Young's modulus, density, elastic constant C11 and mean nearest-neighbour distance in a set of crystals that contain lanthanum

For 7 crystals that contain lanthanum, the Young's modulus, density, elastic constant C11 and mean nearest-neighbour distance were calculated with PBEsol using VASP 6.6.1, and the results are given below.

```json
[
  {"crystal": "LaRu3B2", "structure": "P6/mmm", "Young's modulus (GPa)": 271.8, "density (g/cm³)": 9.65, "C11 (GPa)": 375, "mean nearest-neighbour distance (Å)": 2.326},
  {"crystal": "NaLaTi2O6", "structure": "P4/mmm", "Young's modulus (GPa)": 253.9, "density (g/cm³)": 5.08, "C11 (GPa)": 348, "mean nearest-neighbour distance (Å)": 2.077},
  {"crystal": "KLaZr2O6", "structure": "P4/mmm", "Young's modulus (GPa)": 221.4, "density (g/cm³)": 5.45, "C11 (GPa)": 311, "mean nearest-neighbour distance (Å)": 2.217},
  {"crystal": "La2ZnO4", "structure": "I4/mmm", "Young's modulus (GPa)": 162.4, "density (g/cm³)": 7.12, "C11 (GPa)": 250, "mean nearest-neighbour distance (Å)": 2.134},
  {"crystal": "LaLuO3", "structure": "P6_3/mmc", "Young's modulus (GPa)": 158.0, "density (g/cm³)": 7.59, "C11 (GPa)": 232, "mean nearest-neighbour distance (Å)": 2.214},
  {"crystal": "LaAlSe3", "structure": "cubic perovskite", "Young's modulus (GPa)": 95.3, "density (g/cm³)": 5.76, "C11 (GPa)": 126, "mean nearest-neighbour distance (Å)": 2.642},
  {"crystal": "LaRuC", "structure": "P4/nmm", "Young's modulus (GPa)": 88.5, "density (g/cm³)": 7.42, "C11 (GPa)": 172, "mean nearest-neighbour distance (Å)": 2.396}
]
```

As a tendency, the Young's modulus increases with the elastic constant C11, so crystals with a higher elastic constant C11 mostly show a higher Young's modulus. Compared with LaAlSe3, LaRuC has a higher elastic constant C11 (172 GPa against 126 GPa) but a lower Young's modulus (88.5 GPa against 95.3 GPa), which runs against the trend.